Calculated volume per atom and band gap on the k-point mesh of crystals of space group P-1

For 11 crystals of space group P-1, the volume per atom and band gap on the k-point mesh were calculated with PBE+U using VASP, and the results are given in the following table. Gaps under 0.1 eV are given as zero. The mean atomic mass was determined from the chemical formula and not from the calculations.

```
crystal,volume per atom (Å³),mean atomic mass (u),gap on the k-point mesh (eV)
V4Mn2Ni3O18,11.3,29,0.74
V3As2O8,12.1,33,0.73
PrMnGeO5,12.9,44,1.21
Cr3Ag2Se6O18,15.5,39,0.00
KMnCuF6,16.1,30,1.12
K2Na2Mn3O6,17.1,30,0.37
Rb2KNiF6,17.8,38,2.63
Cs2Fe2As2O9,19.7,45,3.10
CsRb2CoF6,20.5,48,2.10
K6NiPbO5,23.0,45,1.72
NaGdCl4,27.0,54,4.44
```

Crystals with a larger band gap on the k-point mesh tended to have a larger volume per atom as well. This tendency did not hold for V4Mn2Ni3O18 and Cr3Ag2Se6O18. Although V4Mn2Ni3O18 had the larger band gap on the k-point mesh (0.74 eV against 0.00 eV), its volume per atom of 11.3 Å³ was smaller than the 15.5 Å³ of Cr3Ag2Se6O18. No crystal in the table exceeded NaGdCl4 in band gap on the k-point mesh (4.44 eV), and none fell below Cr3Ag2Se6O18 (0.00 eV). The 7 crystals that contain oxygen had a mean band gap on the k-point mesh of 1.12 eV, compared with 2.57 eV for the others.